Table of defect formation energy and gap between filled and empty levels for point defects in crystals that contain lead

The table lists the defect formation energy and gap between filled and empty levels of 10 point defects in crystals that contain lead, calculated with r2SCAN in GPAW 26.7.0.

| crystal | crystal structure | defect | defect formation energy (eV) | gap between filled and empty levels (eV) |
|---|---|---|---|---|
| PbSnS2 | Amm2 | Pb-on-S antisite (5-fold site), cell of 24 atoms | 2.8 | 0.000 |
| PbBi2Se4 | – | Bi vacancy, sheet, cell of 27 atoms | 2.6 | 0.000 |
| PbSb2O6 | P-31m | Pb interstitial, cell of 28 atoms | 2.6 | 2.108 |
| PbTe | rock salt | Te interstitial, cell of 33 atoms | 2.4 | 0.541 |
| SnPb4Te3Se2 | R3m | Te vacancy (site 3 of 3), cell of 29 atoms | 2.2 | 0.681 |
| HgPb3Te3Se | Amm2 | Pb-on-Se antisite, cell of 32 atoms | 2.1 | 0.000 |
| MgPb2Se2S | P-3m1 | Pb-on-Mg antisite, cell of 24 atoms | 1.7 | 0.453 |
| Sn4PbTe5 | I4/mmm | Sn vacancy (site 2 of 2), cell of 29 atoms | 1.0 | 0.000 |
| Au2Pb | cubic Laves | Au vacancy, cell of 23 atoms | 0.6 | 0.000 |
| Zn2Pb6Se5S3 | Pm | Se-on-S antisite (next to 3 Zn), cell of 32 atoms | 0.0 | 0.977 |

The defect formation energy and the gap between filled and empty levels appear unrelated for these crystals.

Defect energies here are for neutral defects, with atoms exchanged with the pure elements.